For 10 crystals that contain zinc, the table gives the minimum direct gaps as PBE+D3(BJ) calculations in GPAW yield them. Before these calculations, the crystal structures had been relaxed with PBE. The mean atomic mass does not come from the calculations but follows directly from the formula.

| crystal | mean atomic mass (u) | minimum direct gap (eV) |
|---|---|---|
| ZnSiO3 (R-3) | 28 | 3.712 |
| Cs2SrZnBr6 (I4/m) | 90 | 2.802 |
| Cs2ZnPbBr6 (I4/m) | 102 | 2.363 |
| ZnS (wurtzite) | 49 | 2.066 |
| Zn2SeS (P3m1) | 60 | 1.387 |
| ZnTeO4 (Pnma) | 43 | 1.101 |
| ZnCdSn2O6 (Cm) | 51 | 1.082 |
| ZnGeAsP (I2_12_12_1) | 61 | 0.566 |
| Zn3P2 (P4_2/nmc) | 52 | 0.313 |
| ZnSnAsP (I2_12_12_1) | 72 | 0.175 |

Knowing the mean atomic mass of a crystal here tells little about its minimum direct gap.